Table of elastic constant C33, elastic constant C44, minimum optical phonon frequency and Poisson's ratio for crystals that contain magnesium

Below are the elastic constant C33, elastic constant C44, minimum optical phonon frequency and Poisson's ratio of 11 crystals that contain magnesium. All values come from PET-OMAD-S calculations run in UPET.

| crystal | C33 (GPa) | C44 (GPa) | min. optical phonon at Γ (cm⁻¹) | Poisson's ratio |
|---|---|---|---|---|
| Mg2ZnCd4Se7 (R3m) | 82.55 | 12.42 | 18.7 | 0.3683 |
| MgZr2IN3 (P4/mmm) | 143.65 | 26.93 | 39.4 | 0.2706 |
| MgZn2N2 (P-3m1) | 186.81 | 73.86 | 145.4 | 0.3077 |
| MgCdSe2 (R3m) | 74.32 | 11.75 | 38.0 | 0.3770 |
| CaMg2N2 (P-3m1) | 170.15 | 95.75 | 184.7 | 0.2119 |
| MgHgS2 (P3m1) | 86.77 | 12.63 | 41.4 | 0.3804 |
| NaMgAs (P4/nmm) | 59.97 | 13.66 | 85.5 | 0.2575 |
| MgSnAs2 (P3m1) | 68.73 | 15.43 | 46.3 | 0.3347 |
| RbMgBi (P4/nmm) | 25.98 | 8.75 | 48.5 | 0.2426 |
| MgHg3Se2S2 (P3m1) | 79.22 | 9.53 | 16.1 | 0.3926 |
| Mg5Se2S3 (I-4m2) | 62.04 | 21.38 | 51.0 | 0.3679 |

MgHg3Se2S2 has the highest Poisson's ratio, 0.3926, while CaMg2N2 has the lowest, 0.2119. Crystals with a higher minimum optical phonon frequency mostly have a lower Poisson's ratio.

MgZn2N2 and RbMgBi go against this tendency. The minimum optical phonon frequency of MgZn2N2 is higher (145.4 cm⁻¹ against 48.5 cm⁻¹), yet its Poisson's ratio is higher: 0.3077 against 0.2426. The 4 crystals that contain selenium have a mean Poisson's ratio of 0.3765, the others one of 0.2865.